Density of states near the Fermi level and change in volume per atom of point defects in crystals that contain aluminium, calculated values

Using PBEsol in VASP 6.6.1, we calculated the density of states near the Fermi level and change in volume per atom of 14 point defects in crystals that contain aluminium, which the table below summarizes.

| crystal | crystal structure | defect | DOS within 0.4 eV of the Fermi level (states/eV per atom) | change in volume (%) |
|---|---|---|---|---|
| ZrHfAl4C5 | R3m | 20% N | 0.08 | -2.50 |
| Al4CuRu | I422 | Co-doped, cell of 24 atoms | 0.49 | -1.92 |
| Zr4Al2CN | P-3m1 | Ta-doped, cell of 32 atoms | 0.39 | -1.20 |
| TiNbAlC | P-3m1 | 12.5% N | 0.34 | -0.52 |
| ScAl2 | cubic Laves | Ge-doped, cell of 24 atoms | 0.51 | -0.49 |
| MgAl2 | I4_1/amd | Si-doped, +1.5% biaxial strain in the (001) plane, cell of 24 atoms | 0.40 | -0.48 |
| Al2Mo3C | P4_132 | N-doped, cell of 24 atoms | 0.69 | -0.38 |
| ThCr4Al8 | I4/mmm | 25% Co | 0.70 | -0.37 |
| TaAl3 | I4/mmm | 6.67% Zn | 0.21 | -0.15 |
| Al2Pt | antifluorite | Pd-doped, cell of 24 atoms | 0.39 | -0.03 |
| Al3Co | Cu3Au type | 11.1% Ni | 0.41 | 0.33 |
| AlGa2AsN2 | P3m1 | Mg-doped, cell of 24 atoms | 0.10 | 1.37 |
| AlGaAsN | P3m1 | Sb-doped, cell of 36 atoms | 0.18 | 1.61 |
| Al5Ni3 | P4/mmm | 8.33% Au | 0.35 | 2.28 |

No systematic trend connects the change in volume per atom with the density of states near the Fermi level in the table.